Crystals that contain indium: minimum optical phonon frequency, mean nearest-neighbour distance and maximum zone-centre phonon frequency without LO shift

We report minimum optical phonon frequency, mean nearest-neighbour distance and maximum zone-centre phonon frequency without LO shift of 8 crystals that contain indium, all computed with r2SCAN using GPAW.

<table>
<tr><th>crystal</th><th>min. optical phonon at Γ (cm⁻¹)</th><th>mean nearest-neighbour distance (Å)</th><th>max. phonon at Γ, no LO shift (cm⁻¹)</th></tr>
<tr><td>YInAu2 (Heusler)</td><td>68.1</td><td>3.010</td><td>149</td></tr>
<tr><td>CaIn2 (cubic Laves)</td><td>41.4</td><td>3.225</td><td>191</td></tr>
<tr><td>SrIn2As2 (P6_3/mmc)</td><td>30.6</td><td>2.804</td><td>210</td></tr>
<tr><td>GaInAs2 (R3m)</td><td>52.4</td><td>2.505</td><td>253</td></tr>
<tr><td>LiInPtSn (F-43m)</td><td>89.6</td><td>2.866</td><td>278</td></tr>
<tr><td>AlInAs2 (P-4m2)</td><td>76.0</td><td>2.515</td><td>353</td></tr>
<tr><td>Li2InPd (F-43m)</td><td>135.7</td><td>2.757</td><td>374</td></tr>
<tr><td>AlInAsP (Pmm2)</td><td>84.8</td><td>2.456</td><td>400</td></tr>
</table>

Among these crystals, CaIn2 shows the largest mean nearest-neighbour distance and AlInAsP the smallest, with 3.225 Å and 2.456 Å. A higher maximum zone-centre phonon frequency without LO shift tends to go with a smaller mean nearest-neighbour distance. The trend does not hold for Li2InPd and GaInAs2: with a higher maximum zone-centre phonon frequency without LO shift (374 cm⁻¹ against 253 cm⁻¹), Li2InPd has a larger mean nearest-neighbour distance (2.757 Å against 2.505 Å).